# Calculated defect formation energy and maximum shift of a host atom of zinc vacancies

This table gives defect formation energy and maximum shift of a host atom for 12 zinc vacancies. They were computed in the unnamed plane-wave code at the r2SCAN level.

| crystal | crystal structure | defect | defect formation energy (eV) | max. shift of a host atom (Å) |
|---|---|---|---|---|
| MgZnSn2O6 | R3 | Zn vacancy, cell of 39 atoms | 7.1 | 0.202 |
| ZnGa2O4 | spinel | Zn vacancy, cell of 27 atoms | 6.9 | 0.126 |
| ZnO | wurtzite | Zn vacancy, cell of 35 atoms | 6.1 | 0.200 |
| Mg2ZnO3 | P-3m1 | Zn vacancy, cell of 23 atoms | 6.0 | 0.101 |
| Mg3Zn2O5 | I4/mmm | Zn vacancy, cell of 49 atoms | 4.8 | 0.172 |
| Mg4Zn3O7 | C2/m | Zn vacancy (site 2 of 2), cell of 55 atoms | 4.7 | 0.168 |
| Zn2CdSe3 | P6_3mc | Zn vacancy (site 2 of 2), cell of 47 atoms | 3.7 | 0.171 |
| ZnAl3C3 | R3m | Zn vacancy, cell of 27 atoms | 3.1 | 0.535 |
| MgZn6Te7 | R3m | Zn vacancy (site 6 of 6), cell of 41 atoms | 2.7 | 0.134 |
| La2MgZn3Al4 | P-4m2 | Zn vacancy (4-fold site), cell of 29 atoms | 2.3 | 0.044 |
| MgZn6Te2Se5 | R3m | Zn vacancy (site 2 of 6), cell of 41 atoms | 2.1 | 0.236 |
| Zn2Hg3Te4Se | R3m | Zn vacancy (next to 4 Te), cell of 29 atoms | 2.1 | 0.289 |

The maximum shift of a host atom and the defect formation energy show no clear relation in this table. Splitting the table gives a mean defect formation energy of 5.9 eV for the 6 crystals that contain oxygen and 2.7 eV for all others.

Each defect is neutral, and its energy assumes that atoms are exchanged with the pure elements.